Consider the 11 crystals that contain sulfur in the table below, whose bulk modulus, elastic constant C44 and mean nearest-neighbour distance have been obtained from MACE-MPA-0 calculations run in MACE.

```
crystal             bulk modulus (GPa)  C44 (GPa)  mean nearest-neighbour distance (Å)
Pb4Se3S (Pm-3m)                   45.2         14                                3.091
GeS (rock salt)                   71.0         20                                2.728
LuS (rock salt)                  104.5         26                                2.702
Zr6FeS2 (P-62m)                  151.3         76                                2.701
Li2Pd3Se8S (R-3m)                 41.0          6                                2.543
La2NbCoS6 (P4/mmm)                85.5         15                                2.476
MnIn2AgS4 (I-42m)                 47.0         15                                2.466
Zn2HgS3 (P6_3mc)                  59.7         19                                2.390
VS (I4_1md)                      161.6         83                                2.365
MgCu4S5 (R3m)                     66.6         12                                2.292
Au8SO3 (P-42m)                    75.5          5                                2.096
```

Of all the crystals in the table, VS has the highest elastic constant C44, 83 GPa, and Au8SO3 the lowest, 5 GPa. The elastic constant C44 and the bulk modulus tend to rise together: where the elastic constant C44 is higher, the bulk modulus is usually higher too. MnIn2AgS4 and Au8SO3 go against this tendency. MnIn2AgS4 has the higher elastic constant C44 (15 GPa against 5 GPa), yet its bulk modulus is lower: 47.0 GPa against 75.5 GPa.